# Log entry: formation energy, lattice parameter a and density of crystals of the CsCl type

This entry collects formation energy, lattice parameter a and density of 9 crystals of the CsCl type. We calculated everything with PBEsol, using Quantum ESPRESSO 7.5. Mean atomic mass comes straight from the formula, not from the calculations.

| crystal | formation energy (eV/atom) | mean atomic mass (u) | a (Å) | density (g/cm³) |
|---|---|---|---|---|
| YSb | −0.8810 | 105.33 | 3.748 | 6.65 |
| SbAs | 0.2710 | 98.34 | 3.532 | 7.41 |
| NbRu | −0.1502 | 96.99 | 3.137 | 10.43 |
| CdCu | 0.0464 | 87.98 | 3.126 | 9.57 |
| ZrNi | −0.3543 | 74.96 | 3.165 | 7.85 |
| YP | −1.1552 | 59.94 | 3.429 | 4.94 |
| MnNi | 0.0326 | 56.82 | 2.868 | 8.00 |
| TiCo | −0.3861 | 53.40 | 2.935 | 7.01 |
| CoSi | −0.4930 | 43.51 | 2.751 | 6.94 |

The lattice parameter a of YSb is largest in the table at 3.748 Å, while that of CoSi is smallest at 2.751 Å. There is a general tendency for a higher mean atomic mass to come with a larger lattice parameter a. Not every pair follows it. For NbRu the mean atomic mass is 96.99 u and for YP it is 59.94 u, but the lattice parameter a of NbRu (3.137 Å) is smaller than that of YP (3.429 Å).